For this exercise I calculated the minimum direct gap and effective electron mass of 6 crystals of space group Fm-3m that contain oxygen with optB88-vdW, running SIESTA, and collected the results in the table below. The crystal structures come from an earlier relaxation with PBE. I did not calculate the mean atomic mass. It comes directly from the chemical formula.

```
crystal    minimum direct gap (eV)  mean atomic mass (u)  electron mass (mₑ)
NaYZr2O6                       2.4                  39.0                 0.5
LiPb2IO6                       2.0                  64.4                 0.8
NaPb2IO6                       2.4                  66.0                 0.9
KPb2IO6                        2.2                  67.6                 0.4
RbPb2IO6                       1.9                  72.3                 0.4
ScTaPb2O6                      2.6                  73.6                 0.3
```

I see a tendency for effective electron mass and mean atomic mass to move in opposite directions, with some exceptions. There are exceptions, such as NaPb2IO6 and NaYZr2O6: NaPb2IO6 has the larger effective electron mass (0.9 mₑ against 0.5 mₑ), yet its mean atomic mass is higher (66.0 u against 39.0 u). The series LiPb2IO6 0.8 mₑ, NaPb2IO6 0.9 mₑ, KPb2IO6 0.4 mₑ, RbPb2IO6 0.4 mₑ replaces one element by the next ones down its group. The effective electron mass does not rise or fall consistently along it.